### The minimum direct gap, ionisation energy and electron affinity of films with (010) faces that contain antimony

The table collects calculated minimum direct gap, ionisation energy and electron affinity for 9 films with (010) faces that contain antimony. The method was r2SCAN, and the program VASP. The calculations use structures that had previously been relaxed with PBEsol.

\begin{tabular}{lrrrrr}
\hline
crystal & crystal structure & film & minimum direct gap (eV) & ionisation energy (eV) & electron affinity (eV) \\
\hline
Bi2Sb2Te3S3(010) & Cm & 4.1 Å & 1.71 & 5.18 & 3.484 \\
Ga3SbAs2(010) & Imm2 & 18.6 Å & 0.86 & 4.74 & 3.943 \\
AlGaInSb3(010) & Cm & 19.9 Å & 0.86 & 4.79 & 3.963 \\
AlGa2Sb3(010) & Imm2 & 19.5 Å & 1.25 & 4.80 & 4.079 \\
Sb4Te5Se(010) & C2/m & 8.5 Å & 0.87 & 4.89 & 4.128 \\
Bi2Sb2Te5Se(010) & Cm & 8.6 Å & 0.82 & 4.94 & 4.135 \\
In2SbAs(010) & Cm & 6.7 Å & 0.80 & 4.92 & 4.467 \\
IrSbTe(010) & Pca2\_1 & 12.8 Å & 0.76 & 5.07 & 4.515 \\
Al2GaInSb4(010) & Cm & 6.6 Å & 0.43 & 4.94 & 4.759 \\
\hline
\end{tabular}

As a rule, though not always, the crystals whose electron affinity is larger are those whose minimum direct gap is smaller. An exception is AlGa2Sb3(010): its electron affinity is larger than that of Ga3SbAs2(010) (4.079 eV against 3.943 eV), yet its minimum direct gap is larger (1.25 eV against 0.86 eV). The minimum direct gap ranges from 0.43 eV for Al2GaInSb4(010) to 1.71 eV for Bi2Sb2Te3S3(010).